We calculated the distance to the site's neighbours and change in volume per atom of 19 point defects in crystals that contain tellurium with Stillinger-Weber in LAMMPS. The table collects the results.

<table>
<tr><th>crystal</th><th>crystal structure</th><th>defect</th><th>mean distance to neighbours (Å)</th><th>change in volume (%)</th></tr>
<tr><td>ZnHg2Te3</td><td>Imm2</td><td>Cd-doped, cell of 30 atoms</td><td>2.792</td><td>1.242</td></tr>
<tr><td>ZnCd2Te3</td><td>P3m1</td><td>Hg-doped, cell of 24 atoms</td><td>2.777</td><td>−0.071</td></tr>
<tr><td>ZnCdTe2</td><td>P3m1</td><td>Hg-doped, cell of 48 atoms</td><td>2.768</td><td>−0.036</td></tr>
<tr><td>Zn6Te5S</td><td>Cm</td><td>Cd-doped, cell of 36 atoms</td><td>2.756</td><td>1.066</td></tr>
<tr><td>Cd4Te3Se</td><td>R3m</td><td>Hg-doped, cell of 32 atoms</td><td>2.738</td><td>0.029</td></tr>
<tr><td>Cd2HgTe3</td><td>Pm</td><td>Zn-doped, cell of 24 atoms</td><td>2.682</td><td>−1.467</td></tr>
<tr><td>Zn2TeSe</td><td>P-4m2</td><td>Cd-doped, cell of 32 atoms</td><td>2.669</td><td>1.112</td></tr>
<tr><td>HgTe</td><td>zinc blende</td><td>Se-doped, cell of 32 atoms</td><td>2.663</td><td>−1.118</td></tr>
<tr><td>Cd3HgTe4</td><td>P-43m</td><td>Se-doped, cell of 32 atoms</td><td>2.662</td><td>−1.188</td></tr>
<tr><td>Zn4Cd2Te3S3</td><td>Cm</td><td>Hg-doped, cell of 36 atoms</td><td>2.625</td><td>−0.019</td></tr>
<tr><td>ZnCd3Te4</td><td>P-43m</td><td>Se-doped, cell of 32 atoms</td><td>2.621</td><td>−1.291</td></tr>
<tr><td>Zn4Te2SeS</td><td>P3m1</td><td>Cd-doped, cell of 32 atoms</td><td>2.620</td><td>1.010</td></tr>
<tr><td>Cd2TeSe</td><td>P3m1</td><td>Zn-doped, cell of 32 atoms</td><td>2.605</td><td>−1.151</td></tr>
<tr><td>Hg2TeSe</td><td>R3m</td><td>Zn-doped, cell of 28 atoms</td><td>2.595</td><td>−1.306</td></tr>
<tr><td>CdTe</td><td>zinc blende</td><td>S-doped, cell of 32 atoms</td><td>2.588</td><td>−1.880</td></tr>
<tr><td>Cd3TeSe2</td><td>P3m1</td><td>S-doped, cell of 54 atoms</td><td>2.581</td><td>−0.419</td></tr>
<tr><td>Cd3TeSeS</td><td>P3m1</td><td>Zn-doped, cell of 36 atoms</td><td>2.521</td><td>−1.201</td></tr>
<tr><td>ZnTe</td><td>zinc blende</td><td>Se-doped, cell of 32 atoms</td><td>2.491</td><td>−1.414</td></tr>
<tr><td>Hg3TeS2</td><td>P3m1</td><td>Zn-doped, cell of 24 atoms</td><td>2.491</td><td>−1.836</td></tr>
</table>

Se-doped ZnCd3Te4 and Cd-doped Zn4Te2SeS have nearly the same distance to the site's neighbours (2.621 Å and 2.620 Å) but clearly different values of change in volume per atom (−1.291 % and 1.010 %). Crystals with a larger distance to the site's neighbours tend to have a larger change in volume per atom. One exception is Zn-doped Cd2HgTe3, whose distance to the site's neighbours (2.682 Å) is larger than that of S-doped Cd3TeSe2 (2.581 Å) while its change in volume per atom (−1.467 %) is smaller than that of S-doped Cd3TeSe2 (−0.419 %).